Surface energy and mean nearest-neighbour distance of films with (0001) faces

For 9 films with (0001) faces, the surface energy and mean nearest-neighbour distance given below were obtained from r2SCAN calculations carried out in VASP.

<table>
<tr><th>crystal</th><th>crystal structure</th><th>film</th><th>surface energy (J/m²)</th><th>mean nearest-neighbour distance (Å)</th></tr>
<tr><td>Ag3Sn(0001)</td><td>P6_3/mmc</td><td>4.7 Å</td><td>0.709</td><td>2.9472</td></tr>
<tr><td>V3S4(0001)</td><td>P6_3/m</td><td>4.8 Å</td><td>0.947</td><td>2.2599</td></tr>
<tr><td>Te(0001)</td><td>P3_121</td><td>7.9 Å</td><td>0.551</td><td>2.6842</td></tr>
<tr><td>WSn2(0001)</td><td>P6_222</td><td>15.0 Å</td><td>0.961</td><td>2.7922</td></tr>
<tr><td>BaSr4(0001)</td><td>R-3m</td><td>17.2 Å</td><td>0.375</td><td>4.2554</td></tr>
<tr><td>Ge3N4(0001)</td><td>P6_3/m</td><td>4.6 Å</td><td>2.367</td><td>1.7828</td></tr>
<tr><td>SiO2(0001)</td><td>P3_221</td><td>9.1 Å</td><td>2.589</td><td>1.5843</td></tr>
<tr><td>Cu(0001)</td><td>hcp</td><td>22.7 Å</td><td>1.557</td><td>2.5277</td></tr>
<tr><td>Ga2InAu2(0001)</td><td>P6_3/mmc</td><td>12.8 Å</td><td>0.789</td><td>2.6272</td></tr>
</table>

No crystal in the table exceeds the mean nearest-neighbour distance of BaSr4(0001) (4.2554 Å), and none falls below that of SiO2(0001) (1.5843 Å). Mean nearest-neighbour distance and surface energy are negatively correlated in this set: crystals whose mean nearest-neighbour distance is larger mostly have a lower surface energy. WSn2(0001) and Ga2InAu2(0001) run counter to this tendency. With 2.7922 Å, WSn2(0001) has a larger mean nearest-neighbour distance than Ga2InAu2(0001) with 2.6272 Å, but a higher surface energy: 0.961 J/m² compared with 0.789 J/m².